Results for crystals of space group Pbam: density and volume per atom

For 7 crystals of space group Pbam, density and volume per atom were calculated with PBE using the unnamed plane-wave code. The results are given below. Mean atomic mass is given for reference and is fixed by the formula of each crystal.

```
crystal   density (g/cm³)  mean atomic mass (u)  volume per atom (Å³)
SiC                 3.180                  20.0                  10.5
SiO2                2.332                  20.0                  14.3
BeS                 2.305                  20.5                  14.8
Al2Pt               8.230                  83.0                  16.8
TaF4                4.918                  51.4                  17.4
CdSb2O4             5.705                  60.0                  17.5
SiBi2Te5            6.872                 135.5                  32.7
```

- Crystals with a higher mean atomic mass tend to have a larger volume per atom as well.
- The tendency does not hold for Al2Pt compared with TaF4. With mean atomic mass values of 83.0 u and 51.4 u, their volumes per atom are 16.8 Å³ and 17.4 Å³, so the volume per atom of Al2Pt is smaller.
- Of all entries, SiBi2Te5 shows the largest volume per atom (32.7 Å³) and SiC the smallest (10.5 Å³).